For each of 9 sulfur-doped crystals that contain selenium, the table shows the distance to the site's neighbours and gap between filled and empty levels. These are calculated values (PBEsol, VASP).

| crystal | crystal structure | defect | mean distance to neighbours (Å) | gap between filled and empty levels (eV) |
|---|---|---|---|---|
| Na5H7Se4O18 | P-1 | S-doped, cell of 34 atoms | 1.37 | 2.543 |
| PbPSe3 | P2_1/c | S-doped, cell of 40 atoms | 2.03 | 1.584 |
| Se | P3_121 | S-doped, cell of 27 atoms | 2.28 | 0.364 |
| Pt4TeSe7 | – | S-doped, sheet, cell of 24 atoms | 2.41 | 0.142 |
| GeSnTeSe | R3m | S-doped, cell of 28 atoms | 2.52 | 0.304 |
| Cd4TeSe3 | Cm | S-doped, cell of 32 atoms | 2.57 | 0.302 |
| LiSbSe2 | – | S-doped, sheet, cell of 32 atoms | 2.70 | 0.166 |
| Sn3Te2Se | P-3m1 | S-doped, cell of 24 atoms | 2.94 | 0.000 |
| PbSe | rock salt | S-doped, cell of 32 atoms | 3.00 | 0.137 |

Crystals with a larger distance to the site's neighbours tend to have a smaller gap between filled and empty levels. Compare S-doped Cd4TeSe3 and S-doped Pt4TeSe7. The distance to the site's neighbours is 2.57 Å for S-doped Cd4TeSe3 and 2.41 Å for S-doped Pt4TeSe7, so S-doped Cd4TeSe3 has the larger distance to the site's neighbours. Still, its gap between filled and empty levels of 0.302 eV is larger than the 0.142 eV of S-doped Pt4TeSe7. Of all entries, S-doped PbSe has the largest distance to the site's neighbours (3.00 Å) and S-doped Na5H7Se4O18 the smallest distance to the site's neighbours (1.37 Å).